The table lists the change in volume per atom and distance to the site's neighbours of 9 chlorine-doped crystals that contain oxygen, calculated with PBE in the unnamed plane-wave code.

| crystal | crystal structure | defect | change in volume (%) | mean distance to neighbours (Å) |
|---|---|---|---|---|
| KNbO3 | P4mm | Cl-doped, cell of 40 atoms | 7.87 | 2.6142 |
| Na6MgO4 | P6_3mc | Cl-doped, cell of 44 atoms | 5.76 | 2.5998 |
| GaIn3O6 | R3 | Cl-doped, cell of 40 atoms | 3.98 | 2.4964 |
| Mg2ZnO3 | P-3m1 | Cl-doped, cell of 24 atoms | 8.32 | 2.4143 |
| CoSO4 | Cmcm | Cl-doped, cell of 36 atoms | 8.43 | 2.3434 |
| OsO3 | ReO3 type | Cl-doped, cell of 32 atoms | -0.70 | 2.3048 |
| SiGeO4 | Cmmm | Cl-doped, cell of 24 atoms | 9.77 | 2.2216 |
| TiIr2RuO8 | Pmmm | Cl-doped, cell of 24 atoms | 4.84 | 2.2097 |
| CoPdO2 | R-3m | Cl-doped, cell of 28 atoms | 4.03 | 2.1333 |

No clear relation between distance to the site's neighbours and change in volume per atom was seen in this table.